The table lists the gap between filled and empty levels, maximum shift of a host atom and outward shift of the neighbours of 17 oxygen vacancies, calculated with PBEsol in VASP.

```
crystal	crystal structure	defect	gap between filled and empty levels (eV)	max. shift of a host atom (Å)	mean outward shift of neighbours (Å)
Si3SnO8	C2	O vacancy (site 2 of 4), cell of 23 atoms	3.3	0.742	-0.32
Hf2GeSnO8	Cmmm	O vacancy (next to 1 Ge and 2 Hf), cell of 23 atoms	1.8	0.635	-0.16
SiGeSn2O8	C2	O vacancy (site 3 of 4), cell of 23 atoms	2.7	0.434	-0.06
AlInO3	R32	O vacancy (next to 2 Al and 2 In), cell of 39 atoms	2.1	0.366	-0.09
SnO	–	O vacancy, sheet, cell of 35 atoms	1.4	0.328	-0.10
SiO2	C2	O vacancy (site 1 of 5), cell of 23 atoms	4.7	0.281	-0.16
AlGaIn2O6	Cm	O vacancy (next to 1 Al and 2 Ga), cell of 29 atoms	1.8	0.248	-0.05
AlInCu2O4	R-3m	O vacancy (next to 1 Cu), cell of 31 atoms	1.4	0.236	-0.24
BaTiO3	cubic perovskite	O vacancy, cell of 34 atoms	0.0	0.234	0.23
SrTiO3	I4/mcm	O vacancy (4-fold site), cell of 39 atoms	0.0	0.228	0.09
LuScSi2O7	C2	O vacancy (site 4 of 4), cell of 32 atoms	2.8	0.214	-0.21
GeSnO4	Pmn2_1	O vacancy (next to 3 Ge), cell of 23 atoms	0.3	0.165	0.00
Al3InO6	Cm	O vacancy (next to 3 Al), cell of 29 atoms	2.5	0.150	-0.08
Li2TaNbO6	R3	O vacancy (site 1 of 2), cell of 39 atoms	0.4	0.130	0.05
Ba3TiAl2O8	Cm	O vacancy (site 8 of 8), cell of 27 atoms	0.4	0.107	-0.08
Ba2Hf7O16	R-3	O vacancy (site 1 of 4), cell of 24 atoms	1.0	0.081	-0.05
BaLaAlO4	I4mm	O vacancy (site 1 of 3), cell of 34 atoms	0.0	0.062	0.06
```

The outward shift of the neighbours and the gap between filled and empty levels tend to move in opposite directions: a larger outward shift of the neighbours usually goes with a smaller gap between filled and empty levels. The tendency does not hold for the O vacancy in SiGeSn2O8 and the O vacancy in AlInCu2O4. Although the outward shift of the neighbours of the O vacancy in SiGeSn2O8 is larger (-0.06 Å against -0.24 Å), its gap between filled and empty levels is larger (2.7 eV against 1.4 eV). Another exception is found for the O vacancy in AlGaIn2O6. With -0.05 Å, its outward shift of the neighbours is larger than the -0.08 Å of the O vacancy in Ba3TiAl2O8, but its gap between filled and empty levels (1.8 eV) is larger than that of the O vacancy in Ba3TiAl2O8 (0.4 eV). On average, the gap between filled and empty levels is 3.4 eV for the 4 crystals that contain silicon and 1.0 eV for the rest.